## Calculated Drude plasma energy, density of states near the Fermi level and c-axis product of resistivity and mean free path of crystals that contain molybdenum

For 9 crystals that contain molybdenum, the table gives the Drude plasma energy, density of states near the Fermi level and c-axis product of resistivity and mean free path. These are calculated values, obtained with r2SCAN in the unnamed plane-wave code.

```
crystal    structure  Drude plasma energy (eV)  DOS within 0.2 eV of the Fermi level (states/eV per atom)  c-axis product of resistivity and mean free path (×10⁻¹⁶ Ω m²)
WMoSi2Ge2       P4mm                      2.34                                                        0.1                                                            53.2
TiMoGe          P3m1                      3.21                                                        0.6                                                            21.1
NbMoSi4       P4/mmm                      3.70                                                        0.2                                                            55.8
Ti3Rh2Mo      P4/mmm                      3.75                                                        0.6                                                            19.9
TiTaMo          I4mm                      5.35                                                        1.3                                                            13.0
Nb2Mo3          R-3m                      6.88                                                        0.5                                                             9.0
MoB          WC type                      6.91                                                        0.9                                                             4.0
Ta3Mo2        I4/mmm                      7.06                                                        0.9                                                             9.5
NbPtMo2       P4/mmm                      7.13                                                        1.0                                                             5.6
```

Of all entries, TiTaMo has the highest density of states near the Fermi level (1.3 states/eV per atom) and WMoSi2Ge2 has the lowest density of states near the Fermi level (0.1 states/eV per atom). Looking down the table, you will see that a higher density of states near the Fermi level mostly comes with a higher Drude plasma energy, although not in every case. A case that breaks the pattern is Ta3Mo2. Its Drude plasma energy of 7.06 eV is higher than the 5.35 eV of TiTaMo, and yet its density of states near the Fermi level, at 0.9 states/eV per atom, is lower than the 1.3 states/eV per atom of TiTaMo.